The entries of the following table give the formation energy, band gap, density and volume per atom of 7 crystals of space group Cm, as computed with r2SCAN in the unnamed code.

```
crystal,formation energy (eV/atom),band gap (eV),density (g/cm³),volume per atom (Å³)
Si5Sn2C5,0.656,0.000,3.3,18.3
ScTa2NbRe2,-0.206,0.000,13.4,18.0
HfTa2Nb2C5,-0.818,0.000,11.5,11.4
Ga3SbAsPN2,-0.021,0.000,5.5,17.5
SiGeSn,0.079,0.327,4.8,25.5
Zn4TeSe2S,-0.779,1.339,5.2,23.3
Al2Cd3SnO8,-2.033,1.398,6.2,12.2
```

The density and the volume per atom broadly move in opposite directions. Where the density is higher, the volume per atom is usually smaller. The trend does not hold for every pair. For ScTa2NbRe2 the density is 13.4 g/cm³, higher than the 6.2 g/cm³ of Al2Cd3SnO8, but the volume per atom of ScTa2NbRe2 is 18.0 Å³, which is larger than the 12.2 Å³ found for Al2Cd3SnO8. ScTa2NbRe2 is denser than Al2Cd3SnO8 even though its volume per atom is larger. The reason is that its atoms are heavier on average, 145.4 u against 45.6 u. Since density is the mean atomic mass divided by the volume per atom, the heavier atoms more than make up for the extra room. The two ends of the range in volume per atom are marked by SiGeSn, with 25.5 Å³, and by HfTa2Nb2C5, with 11.4 Å³.